The table lists the outward shift of the neighbours, density of states near the Fermi level, maximum shift of a host atom and maximum atomic spin moment of 6 point defects in crystals that contain iron. The values were calculated with PBEsol in VASP.

```
crystal     crystal structure                                      defect  mean outward shift of neighbours (Å)  DOS within 0.4 eV of the Fermi level (states/eV per atom)  max. shift of a host atom (Å)  max. spin moment of an atom (μB)
FePd                     R-3m                Fe vacancy, cell of 31 atoms                                −0.002                                                        1.0                           0.05                              2.91
FeCo2Ni4Pt              P-4m2         Co-on-Fe antisite, cell of 32 atoms                                −0.008                                                        1.2                           0.02                              2.69
Fe3Ni                   Fm-3m                Ni vacancy, cell of 31 atoms                                −0.104                                                        1.1                           0.10                              2.69
Fe3Co3O8                 R-3m  Co vacancy (6-fold site), cell of 27 atoms                                 0.191                                                        0.8                           0.20                              2.30
Fe3N                   P6_322          Fe-on-N antisite, cell of 24 atoms                                 0.300                                                        1.1                           0.36                              2.03
Li2Fe2AsP                P4mm          Li-on-P antisite, cell of 24 atoms                                −0.099                                                        0.5                           0.40                              1.75
```

- The table shows a tendency. The larger the maximum atomic spin moment, the smaller the maximum shift of a host atom, in most cases.
- Compare the Fe vacancy in FePd and the Co-on-Fe antisite in FeCo2Ni4Pt. The maximum atomic spin moment is 2.91 μB for the Fe vacancy in FePd and 2.69 μB for the Co-on-Fe antisite in FeCo2Ni4Pt. The maximum shift of a host atom is 0.05 Å for the Fe vacancy in FePd and 0.02 Å for the Co-on-Fe antisite in FeCo2Ni4Pt. So the Fe vacancy in FePd has the larger maximum atomic spin moment but the larger maximum shift of a host atom.
- The Fe vacancy in FePd has the largest maximum atomic spin moment in the table (2.91 μB). The smallest belongs to the Li-on-P antisite in Li2Fe2AsP (1.75 μB).